### Crystals that contain calcium: elastic constant C44, Young's modulus and elastic constant C33

Here are elastic constant C44, Young's modulus and elastic constant C33 for 14 crystals that contain calcium. All values come from MACE-MPA-0 calculations run in MACE 0.3.16.

| crystal | C44 (GPa) | Young's modulus (GPa) | C33 (GPa) |
|---|---|---|---|
| Ca3ZnO4 (P-6m2) | 58.0 | 79.2 | 163 |
| CaAg4Sb2 (R-3m) | 11.2 | 31.4 | 70 |
| CaY2CrO6 (R-3) | 18.1 | 98.6 | 172 |
| Ca2LiGaO4 (P4/mmm) | 23.0 | 135.1 | 138 |
| Ca4SbPO (I4mm) | 32.5 | 82.9 | 90 |
| CaZrB4C4 (P4/m) | 57.2 | 269.5 | 258 |
| CaMgZr2P4 (P4/mmm) | 38.2 | 135.4 | 215 |
| Ca2LiInO4 (P4/mmm) | 4.0 | 84.1 | 116 |
| SrCaVO4 (I4mm) | 58.9 | 143.9 | 223 |
| Ca4SnAs (I4mm) | 23.0 | 53.9 | 90 |
| CaCuO2 (P4/mmm) | 40.7 | 174.3 | 198 |
| Ba3CaSb2O (P4/mmm) | 0.6 | 18.3 | 105 |
| Ca2Cr2O5 (P4/mmm) | 36.0 | 129.7 | 163 |
| CaLa2HfZn4 (R-3m) | 15.1 | 51.6 | 92 |

Young's modulus and elastic constant C33 tend to go up together here: where the Young's modulus is higher, the elastic constant C33 is mostly higher as well. Ca4SbPO and Ba3CaSb2O don't fit this. The Young's modulus of Ca4SbPO is higher (82.9 GPa vs. 18.3 GPa), but its elastic constant C33 of 90 GPa is lower than the 105 GPa of Ba3CaSb2O.